What follows is a table of 7 crystals that contain palladium, each given with its mean nearest-neighbour distance and density of states near the Fermi level. None of these figures was measured: they come from calculations with optB88-vdW, carried out in CP2K.

| crystal | mean nearest-neighbour distance (Å) | DOS within 0.2 eV of the Fermi level (states/eV per atom) |
|---|---|---|
| PdPtSi2 (P2_1/m) | 2.45 | 0.25 |
| PdRuGe2 (Pmc2_1) | 2.51 | 0.20 |
| PdPtGe2 (Pmc2_1) | 2.53 | 0.28 |
| VPd2 (Immm) | 2.70 | 0.88 |
| SrPd2As2 (I4/mmm) | 2.75 | 0.42 |
| TaPd2 (Immm) | 2.79 | 0.60 |
| NbPd2 (Immm) | 2.81 | 0.63 |

The highest density of states near the Fermi level in the table belongs to VPd2 (0.88 states/eV per atom), the lowest to PdRuGe2 (0.20 states/eV per atom). There is a general tendency for the mean nearest-neighbour distance to be larger where the density of states near the Fermi level is higher. One departure from the rule concerns VPd2 and TaPd2. Although VPd2 has the higher density of states near the Fermi level (0.88 states/eV per atom, compared with 0.60 states/eV per atom), its mean nearest-neighbour distance of 2.70 Å is smaller than the 2.79 Å of TaPd2. The sequence VPd2 0.88 states/eV per atom, NbPd2 0.63 states/eV per atom, TaPd2 0.60 states/eV per atom exchanges one element for the next one down its group, and the density of states near the Fermi level decreases steadily along the way.